We calculated the net spin moments per atom of 20 crystals of three elements with RPBE as implemented in GPAW 26.7.0, and the table that follows reports the values obtained. All calculations start from crystal structures that had been relaxed beforehand with PBEsol. The mean atomic mass in the table is not a result of the calculations but follows directly from the chemical formula.

```json
[
  {"crystal": "Fe3NiN (Pm-3m)", "mean atomic mass (u)": 48, "net moment per atom (μB)": 1.525},
  {"crystal": "GeFe2O4 (spinel)", "mean atomic mass (u)": 35, "net moment per atom (μB)": 1.143},
  {"crystal": "Mn2Co3Pd (P3m1)", "mean atomic mass (u)": 66, "net moment per atom (μB)": 0.915},
  {"crystal": "CoNi2Pd3 (Amm2)", "mean atomic mass (u)": 83, "net moment per atom (μB)": 0.741},
  {"crystal": "CsVBr3 (P6_3/mmc)", "mean atomic mass (u)": 85, "net moment per atom (μB)": 0.600},
  {"crystal": "ZnFe5O8 (F-43m)", "mean atomic mass (u)": 34, "net moment per atom (μB)": 0.571},
  {"crystal": "CoPb2N2 (I4/mmm)", "mean atomic mass (u)": 100, "net moment per atom (μB)": 0.453},
  {"crystal": "Ba3Mn2O8 (R-3m)", "mean atomic mass (u)": 50, "net moment per atom (μB)": 0.308},
  {"crystal": "InCoAu (P6_3/mmc)", "mean atomic mass (u)": 124, "net moment per atom (μB)": 0.276},
  {"crystal": "NaNiO2 (R-3m)", "mean atomic mass (u)": 28, "net moment per atom (μB)": 0.250},
  {"crystal": "ZnCo5O8 (F-43m)", "mean atomic mass (u)": 35, "net moment per atom (μB)": 0.213},
  {"crystal": "Nb5CrGa2 (P-4m2)", "mean atomic mass (u)": 82, "net moment per atom (μB)": 0.199},
  {"crystal": "MnReS4 (P2/m)", "mean atomic mass (u)": 62, "net moment per atom (μB)": 0.139},
  {"crystal": "TiAl3O6 (R3)", "mean atomic mass (u)": 22, "net moment per atom (μB)": 0.100},
  {"crystal": "VP2O7 (P2_1/c)", "mean atomic mass (u)": 22, "net moment per atom (μB)": 0.100},
  {"crystal": "TiTaO4 (Cmmm)", "mean atomic mass (u)": 49, "net moment per atom (μB)": 0.097},
  {"crystal": "NbMoO5 (Amm2)", "mean atomic mass (u)": 38, "net moment per atom (μB)": 0.096},
  {"crystal": "TiGa3O6 (R3)", "mean atomic mass (u)": 35, "net moment per atom (μB)": 0.095},
  {"crystal": "TaVSe5 (I4mm)", "mean atomic mass (u)": 90, "net moment per atom (μB)": 0.064},
  {"crystal": "AlCoCu2 (P4mm)", "mean atomic mass (u)": 53, "net moment per atom (μB)": 0.044}
]
```

Across this table, the net spin moment per atom and the mean atomic mass show no clear relation to each other. At the upper end of the net spin moment per atom values stands Fe3NiN with 1.525 μB, and at the lower end stands AlCoCu2 with 0.044 μB.